# The distance to the site's neighbours and change in volume per atom of point defects in crystals that contain rhodium

For 17 point defects in crystals that contain rhodium we compute the distance to the site's neighbours and change in volume per atom with PBEsol, using VASP, and collect the results in the table below.

```
crystal,crystal structure,defect,mean distance to neighbours (Å),change in volume (%)
Al2RhRu,P4/mmm,"Pd-doped, cell of 32 atoms",2.609,0.292
Al6Ni5Rh,P4/mmm,8.33% Si,2.435,-0.735
YRh,CsCl type,12.5% Ir,2.920,-0.082
Cu4AgRh3,P3m1,6.25% Mn,2.628,0.184
LaRh2B2C,I4/mmm,"Ce-doped, cell of 30 atoms",2.633,-0.742
Rh3Pb2S2,R-3m,"Cl-doped, cell of 28 atoms",2.429,0.704
Zr2Rh,I4/mcm,"Pd-doped, cell of 24 atoms",2.798,0.162
CaRh2,cubic Laves,"Cd-doped, cell of 24 atoms",3.058,-0.924
LiRh2As,Heusler,"Pt-doped, cell of 32 atoms",2.569,0.807
Co3Rh,P-6m2,11.1% Pd,2.576,0.250
Rh2IrSn,I4/mmm,"Ag-doped, cell of 32 atoms",2.827,0.559
Al3NiPtRh,P4mm,"Ge-doped, cell of 24 atoms",2.793,0.480
Co7Rh3,P3m1,4.76% Fe,2.508,0.341
CuRh2Se4,spinel,3.12% As,2.391,-0.437
CoRh,R-3m,"Cu-doped, cell of 32 atoms",2.608,0.250
Rh,fcc,"Ag-doped, cell of 27 atoms",2.713,0.789
NbRh3,Cu3Au type,4.17% Pd,2.733,0.207
```

The change in volume per atom spans a range from -0.924 % for Cd-doped CaRh2 to 0.807 % for Pt-doped LiRh2As. The distance to the site's neighbours does not follow the change in volume per atom in any evident way here.